## Crystals of two elements, calculated density of states near the Fermi level and Fermi velocity

The density of states near the Fermi level and Fermi velocity of 11 crystals of two elements were calculated with PBEsol, using FLEUR, and are given in the table. Structures were relaxed beforehand with r2SCAN. The mean atomic mass is fixed by the formula and is not a result of the runs.

| crystal | structure | mean atomic mass (u) | DOS within 0.2 eV of the Fermi level (states/eV per atom) | mean Fermi velocity (×10⁵ m/s) |
|---|---|---|---|---|
| NbSi2 | I4/mmm | 50 | 0.316 | 6.7 |
| AlCu3 | Fm-3m | 54 | 0.268 | 11.7 |
| TiSe | WC type | 63 | 0.234 | 2.3 |
| InP | WC type | 73 | 0.487 | 8.6 |
| VMo | Cmmm | 73 | 0.891 | 5.1 |
| Cd2Si | antifluorite | 84 | 0.240 | 9.3 |
| TaC | zinc blende | 96 | 0.365 | 6.9 |
| InAg3 | P-3m1 | 110 | 0.303 | 10.9 |
| AuRh3 | Cmmm | 126 | 1.704 | 3.1 |
| La3Sn | Cu3Au type | 134 | 1.418 | 3.1 |
| Pt2Rh | I4/mmm | 164 | 1.930 | 3.6 |

The highest density of states near the Fermi level belongs to Pt2Rh (1.930 states/eV per atom), the lowest density of states near the Fermi level to TiSe (0.234 states/eV per atom). Mean atomic mass tends to be higher where density of states near the Fermi level is higher. One exception: the density of states near the Fermi level of VMo is higher than that of InAg3, 0.891 states/eV per atom against 0.303 states/eV per atom, yet its mean atomic mass, 73 u, is lower than 110 u.